For 8 crystals that contain hafnium, I calculated the volume per atom, minimum direct gap and density with GFN1-xTB, using tblite. The values are collected below. For clarity, the mean atomic mass is derived from the formula and is not a calculated result.

```
crystal            volume per atom (Å³)  minimum direct gap (eV)  mean atomic mass (u)  density (g/cm³)
HfW3Se4S4 (P-6m2)                  18.9                    0.577                 97.84            8.610
HfSi5N8 (F-43m)                     9.7                    2.353                 30.78            5.286
HfSi3C4 (Amm2)                     12.5                    1.318                 38.85            5.178
HfSi4C5 (R3m)                      12.3                    1.376                 35.09            4.746
Zr3HfS8 (P-42m)                    21.0                    0.714                 59.05            4.663
Zr3HfS8 (I-42m)                    21.0                    0.704                 59.05            4.660
HfSi4CN8 (Pm)                      11.0                    1.546                 29.64            4.461
ZrHfTi2S8 (Cmm2)                   20.3                    0.321                 51.83            4.229
```

Of the crystals listed, 4 contain sulfur. Their mean volume per atom is 20.3 Å³, while the others have a mean of 11.4 Å³. There is a general tendency for the volume per atom to be larger in crystals whose mean atomic mass is higher, with some departures. This does not hold for HfW3Se4S4 and Zr3HfS8 (P-42m). Although the mean atomic mass of HfW3Se4S4 is higher (97.84 u compared with 59.05 u), its volume per atom is smaller (18.9 Å³ compared with 21.0 Å³).